Fermi velocity, net spin moment per atom and density of states near the Fermi level of crystals that contain nickel

Listed below are 9 crystals that contain nickel together with their Fermi velocity, net spin moment per atom and density of states near the Fermi level. These values were obtained from calculations with LDA performed in VASP 6.6.1.

| crystal | structure | mean Fermi velocity (×10⁵ m/s) | net moment per atom (μB) | DOS within 0.2 eV of the Fermi level (states/eV per atom) |
|---|---|---|---|---|
| MnAlNi2 | Heusler | 3.72 | 0.930 | 0.7 |
| Co2Ni | CdI2 type | 3.22 | 1.239 | 1.0 |
| FeCoNiPt | P2/m | 2.99 | 1.276 | 1.0 |
| DyNiSb | half-Heusler | 0.32 | 1.651 | 3.5 |
| Ni3Pt | Pmmm | 2.22 | 0.529 | 1.7 |
| FeNi3 | Pmmm | 2.59 | 1.047 | 1.1 |
| Co2NiSn | F-43m | 1.74 | 0.536 | 1.6 |
| CoNi3 | R-3m | 2.89 | 0.823 | 1.2 |
| Ni3Au | Pmmm | 2.01 | 0.388 | 1.5 |

The net spin moment per atom ranged from 0.388 μB for Ni3Au to 1.651 μB for DyNiSb. Within this set of crystals, the density of states near the Fermi level and the net spin moment per atom showed no clear connection.